## Films that contain iron, calculated surface energy, net spin moment per atom, density of states near the Fermi level and work function

We calculated surface energy, net spin moment per atom, density of states near the Fermi level and work function for 14 films that contain iron with r2SCAN. VASP 6.6.1 was used for all runs. The results are listed below.

\begin{tabular}{lrrrrrr}
\hline
crystal & crystal structure & film & surface energy (J/m²) & net moment per atom (μB) & DOS within 0.2 eV of the Fermi level (states/eV per atom) & work function (eV) \\
\hline
ZrFe6Ge4(0001) & R-3m & 19.7 Å & 1.53 & 1.488 & 0.47 & 5.15 \\
FePdTe2(10-10) & P-3m1 & 10.3 Å & 0.44 & 0.788 & 0.56 & 4.94 \\
Fe6Co5Ni(010) & Cmmm & 17.8 Å & 2.53 & 2.315 & 0.61 & 4.83 \\
Ba2FeBiO6(110) & Fm-3m & 11.7 Å & 0.83 & 0.300 & 0.05 & 4.80 \\
FeCo4Ni4(001) & I4/mmm & 6.9 Å & 2.52 & 1.482 & 1.03 & 4.62 \\
GaFe(110) & CsCl type & 8.1 Å & 0.65 & 1.329 & 0.55 & 4.58 \\
FeNi(001) & Pmma & 8.6 Å & 2.09 & 1.859 & 0.60 & 4.57 \\
LiFeO2(001) & I4\_1/amd & 8.1 Å & 0.94 & 1.228 & 0.19 & 4.50 \\
FeCo8Ni3(10-10) & P-31m & 11.1 Å & 2.55 & 1.651 & 0.83 & 4.47 \\
FeSn(10-11) & P6/mmm & 8.4 Å & 1.32 & 1.308 & 0.48 & 4.45 \\
Al5Fe3(110) & P4/mmm & 4.1 Å & 1.55 & 0.766 & 0.47 & 4.42 \\
Fe3Pt(311) & Cu3Au type & 5.5 Å & 2.24 & 2.439 & 0.69 & 4.34 \\
Al3Fe2(001) & I4/mmm & 7.1 Å & 1.29 & 0.015 & 0.51 & 3.28 \\
Sr2FeO3(001) & Immm & 12.4 Å & 0.72 & 0.661 & 0.12 & 1.41 \\
\hline
\end{tabular}

For FeCo8Ni3(10-10) the surface energy is 2.55 J/m², the highest value here. For FePdTe2(10-10) it is 0.44 J/m², the lowest value. In most cases, the crystal with the higher surface energy also has the larger net spin moment per atom.

An exception: Al5Fe3(110) has a higher surface energy than GaFe(110) (1.55 J/m² against 0.65 J/m²), yet its net spin moment per atom of 0.766 μB is smaller than the 1.329 μB of GaFe(110). Al3Fe2(001) and FePdTe2(10-10) also break the trend. The surface energy is higher for Al3Fe2(001): 1.29 J/m² against 0.44 J/m². The net spin moment per atom of Al3Fe2(001) is nevertheless smaller than that of FePdTe2(10-10), at 0.015 μB against 0.788 μB. Mean surface energy: 2.53 J/m² for the 3 crystals that contain cobalt, 1.24 J/m² for the rest.